# Computed maximum atomic spin moment, density of states near the Fermi level and degree of spin polarisation near the Fermi level of crystals that contain vanadium

The values in the table were obtained from LDA calculations in CP2K and cover the maximum atomic spin moment, density of states near the Fermi level and degree of spin polarisation near the Fermi level of 11 crystals that contain vanadium. The calculations started from crystal structures that had been relaxed with PBE+D3(BJ).

```
crystal	structure	max. spin moment of an atom (μB)	DOS within 0.2 eV of the Fermi level (states/eV per atom)	degree of spin polarisation (%)
VClO	Pmmn	2.1	0.8	100.0
VMnS4	P-6m2	1.2	0.7	35.5
VInSe2S2	P3m1	0.9	0.7	28.6
ScVTe4	P-6m2	1.2	0.6	1.2
LaVTe2Se2	P-6m2	2.3	0.6	75.4
VAlTe4	P-6m2	1.1	0.6	30.3
ZrVTe2Se2	Pm	1.5	0.6	57.3
VSnSe2S2	Pm	0.8	0.5	36.0
ScVSe2S2	P3m1	1.0	0.4	15.5
VInSe2S2	Cm	2.0	0.3	57.5
VSnSeS3	P3m1	1.3	0.3	82.2
```

A larger maximum atomic spin moment tended to go with a higher degree of spin polarisation near the Fermi level in this set. The tendency did not hold for ScVTe4 and VSnSe2S2. Although the maximum atomic spin moment of ScVTe4 was larger (1.2 μB, compared with 0.8 μB), its degree of spin polarisation near the Fermi level came out lower (1.2 %, compared with 36.0 %). A mean maximum atomic spin moment of 1.2 μB was found for the 6 crystals that contain sulfur, and one of 1.6 μB for all others.